**Volume per atom and formation energy of crystals that contain niobium**

The following table gives calculated values for the volume per atom and formation energy of 19 crystals that contain niobium. All values come from PBEsol calculations performed in Quantum ESPRESSO.

| crystal | structure | volume per atom (Å³) | formation energy (eV/atom) |
|---|---|---|---|
| ZrHfNb2O8 | Pm | 10.9 | -3.0148 |
| Hf2NbC3 | Immm | 11.8 | -0.9081 |
| TaNbP2 | C2 | 15.5 | -1.0712 |
| HfNbN2 | Imma | 10.9 | -1.5934 |
| Ba2ZrNbO6 | P4/mmm | 14.1 | -3.1648 |
| NbW2Mo | P4mm | 16.0 | -0.0742 |
| NbSb2 | C2/m | 22.2 | -0.3225 |
| Ta3Nb5 | Pmmm | 17.5 | -0.0023 |
| NbAlO4 | P2_1/c | 9.4 | -2.6847 |
| TiNbAl2 | I4/mmm | 16.0 | -0.3901 |
| ZrTiNbN3 | Imm2 | 10.6 | -1.6934 |
| Zr2HfNbN4 | R3m | 11.3 | -1.7830 |
| ZrNbSiGe | Pmmm | 17.0 | -0.4725 |
| Nb2Mo | I4/mmm | 16.6 | -0.1014 |
| Ta2Nb3N5 | P-6m2 | 10.6 | -1.3695 |
| TaNbMoP3 | R3 | 15.0 | -0.9551 |
| TaNbRh6 | P4/mmm | 14.2 | -0.5916 |
| NbW7 | Pm-3 | 16.2 | 0.1320 |
| Ti2NbW3C6 | C2/m | 10.2 | -0.4323 |

The extremes of the formation energy in this set are NbW7, at 0.1320 eV/atom, and Ba2ZrNbO6, at -3.1648 eV/atom, the former being the highest and the latter the lowest. As a rule, those crystals whose formation energy is higher also have a volume per atom that is larger. Not every crystal fits. Ti2NbW3C6 has a higher formation energy than Ba2ZrNbO6 (-0.4323 eV/atom against -3.1648 eV/atom), but a smaller volume per atom (10.2 Å³ against 14.1 Å³). Averaged over the 3 crystals that contain oxygen, the formation energy is -2.9548 eV/atom. For the remaining crystals the average is -0.7268 eV/atom.

Whether each of these crystals can actually be made is not settled by such calculations, and some are known only on paper.